**A survey of crystals of space group I4/mmm: computed basal-plane product of resistivity and mean free path, phonon-limited resistivity at 300 K and c-axis Drude plasma energy**

Gathered in the table are 9 crystals of space group I4/mmm, together with their basal-plane product of resistivity and mean free path, phonon-limited resistivity at 300 K and c-axis Drude plasma energy as calculated with the unnamed plane-wave code using r2SCAN. The mean atomic mass requires no calculation, since it is fixed by the formula of each crystal.

```
crystal  basal-plane product of resistivity and mean free path (×10⁻¹⁶ Ω m²)  mean atomic mass (u)  resistivity from phonons at 300 K (μΩ cm)  c-axis Drude plasma energy (eV)
Ta2Ru                                                                  7.711                154.32                                       44.9                            4.785
CuPd3                                                                  6.982                 95.70                                       15.3                            4.191
VSi2                                                                  10.590                 35.70                                       11.2                            4.405
ScAu2                                                                 16.117                146.30                                       10.1                            4.179
InNi3                                                                 11.682                 72.72                                        9.8                            5.053
Cu3Ge                                                                  8.595                 65.82                                        7.4                            6.514
Cu3Si                                                                  8.916                 54.68                                        5.8                            6.655
VMo2                                                                   8.066                 80.95                                        4.8                            6.986
Au3Pt                                                                 11.775                196.50                                        2.7                            7.355
```

Of the crystals in the table, Ta2Ru has the highest phonon-limited resistivity at 300 K, at 44.9 μΩ cm, while Au3Pt has the lowest, at 2.7 μΩ cm. The data suggest that the c-axis Drude plasma energy is generally lower in crystals whose phonon-limited resistivity at 300 K is higher. One pair that goes against it is Ta2Ru and ScAu2. Although Ta2Ru has the higher phonon-limited resistivity at 300 K, 44.9 μΩ cm compared with 10.1 μΩ cm, its c-axis Drude plasma energy of 4.785 eV is higher than the 4.179 eV of ScAu2.